Below are 12 crystals that contain nickel with their density of states near the Fermi level and volume per atom. All values were calculated with OFR2 using VASP 6.6.1.

| crystal | structure | DOS within 0.2 eV of the Fermi level (states/eV per atom) | volume per atom (Å³) |
|---|---|---|---|
| NiBiO3 | R-3c | 0.40 | 10.9 |
| NiRu5 | P-6m2 | 0.96 | 13.0 |
| Fe2Co5Ni2Si | P4/mmm | 1.81 | 10.0 |
| NiBiO3 | Imma | 0.21 | 11.0 |
| NiPtSiGe | Pmn2_1 | 0.29 | 14.2 |
| InNiSn | half-Heusler | 0.36 | 19.3 |
| NiGe | Pnma | 0.31 | 13.2 |
| NiBiO3 | cubic perovskite | 0.25 | 10.7 |
| Fe2Ni2Pd5Si | P4/mmm | 0.99 | 13.1 |
| CoNiPtSi6 | P3m1 | 0.18 | 13.7 |
| NiAuSn4 | P4/mmm | 0.40 | 22.3 |
| MnNi | CsCl type | 0.72 | 12.0 |

The highest density of states near the Fermi level belongs to Fe2Co5Ni2Si and the lowest density of states near the Fermi level to CoNiPtSi6. In this table the volume per atom and the density of states near the Fermi level show no clear relation. With volume per atom values of 13.2 Å³ and 13.1 Å³, NiGe and Fe2Ni2Pd5Si are nearly matched, while their density of states near the Fermi level values of 0.31 states/eV per atom and 0.99 states/eV per atom are not.